### The maximum atomic spin moments of crystals that contain manganese

The maximum atomic spin moments of 9 crystals that contain manganese were calculated with r2SCAN by means of VASP. The values are reported in the table below. The structures used here had previously been relaxed with PBE+U. The mean atomic mass is included for comparison. It is obtained from the formula rather than from the calculations.

| crystal | max. spin moment of an atom (μB) | mean atomic mass (u) |
|---|---|---|
| Rb2Na4Mn2O5 (P4_2/mnm) | 4.2 | 34.83 |
| MnIr3O4F6 (Fm-3m) | 4.7 | 57.83 |
| MnZnCr3O8 (P6_3mc) | 4.2 | 31.10 |
| Nb2MnCd2O8 (C2/c) | 4.5 | 45.66 |
| Ca2MnO4 (I4_1/acd) | 2.8 | 28.44 |
| NaMn4Co3O12 (Im-3) | 3.3 | 30.58 |
| NaMnSn2F11 (C2/m) | 4.6 | 34.96 |
| Li2MnCdF7 (Imma) | 3.7 | 28.56 |
| Y3MnO6 (Cmc2_1) | 3.6 | 41.77 |

Among the crystals listed, MnIr3O4F6 has the largest maximum atomic spin moment, at 4.7 μB, whereas the smallest maximum atomic spin moment, 2.8 μB, belongs to Ca2MnO4. Crystals with a larger maximum atomic spin moment tend to have a higher mean atomic mass as well. The tendency does not hold for MnZnCr3O8 and Y3MnO6. Here MnZnCr3O8 has the larger maximum atomic spin moment (4.2 μB, against 3.6 μB for Y3MnO6), but its mean atomic mass, 31.10 u, is lower than the 41.77 u found for Y3MnO6. Averaged over the 3 crystals that contain fluorine, the maximum atomic spin moment amounts to 4.3 μB. For the rest of the table the corresponding mean is 3.8 μB.